**Calculated band gap and effective hole mass of crystals that contain oxygen**

Calculations with PBE+D3(BJ) in SIESTA give the band gap and effective hole mass listed below for 8 crystals that contain oxygen. The structures entering these calculations were taken from an earlier relaxation with PBEsol. Unlike the other columns, the mean atomic mass is not calculated but taken from the formula.

```
crystal     structure  band gap (eV)  mean atomic mass (u)  hole mass (mₑ)
Mg2SiO4         P-3m1          4.761                  20.1           3.362
Na2GeO2    P2_12_12_1          2.741                  30.1           2.121
La2AlGaO6      P4/mcc          3.489                  47.1           1.138
La2AlGaO6      P4/mbm          3.538                  47.1           1.429
Na2PbO2    P2_12_12_1          2.223                  57.0           1.061
CuAgO            Cmcm          0.758                  62.5           0.904
La8Se7SO4          P1          2.108                  88.0           0.777
La2Se2O        P2_1/c          2.097                  90.4           0.751
```

On the whole, a larger effective hole mass goes together with a lower mean atomic mass in this table. The mean effective hole mass is 1.024 mₑ for the 4 crystals that contain lanthanum and 1.862 mₑ for the others.

Band gaps calculated with PBE+D3(BJ) are usually smaller than measured ones.